Calculated longitudinal speed of sound and mean nearest-neighbour distance of crystals of two elements

Calculations with PBE in VASP 6.6.1 provide the longitudinal speed of sound and mean nearest-neighbour distance of 11 crystals of two elements, which are set out in the table below.

| crystal | longitudinal speed of sound (km/s) | mean nearest-neighbour distance (Å) |
|---|---|---|
| BaI2 (fluorite) | 2.517 | 3.612 |
| SrCa3 (Cu3Au type) | 3.669 | 3.997 |
| SiSn3 (P-4m2) | 3.982 | 2.716 |
| LiPd (CsCl type) | 4.023 | 2.590 |
| CoSb3 (Im-3) | 4.667 | 2.539 |
| ScIr3 (Cu3Au type) | 4.867 | 2.789 |
| SiO2 (C222_1) | 5.252 | 1.620 |
| CrW3 (Fm-3m) | 5.315 | 2.698 |
| GeC (zinc blende) | 7.989 | 1.994 |
| ScN (P6_3/mmc) | 8.394 | 2.154 |
| VSi2 (P6_422) | 8.961 | 2.489 |

In most cases, a crystal whose mean nearest-neighbour distance is larger than that of another has the lower longitudinal speed of sound of the two, though some pairs depart from this pattern. An exception can be seen in VSi2 compared with SiO2, since VSi2 has a larger mean nearest-neighbour distance (2.489 Å as opposed to 1.620 Å) but a higher longitudinal speed of sound (8.961 km/s as opposed to 5.252 km/s). The highest longitudinal speed of sound in the table is found for VSi2, namely 8.961 km/s, and the lowest for BaI2, namely 2.517 km/s.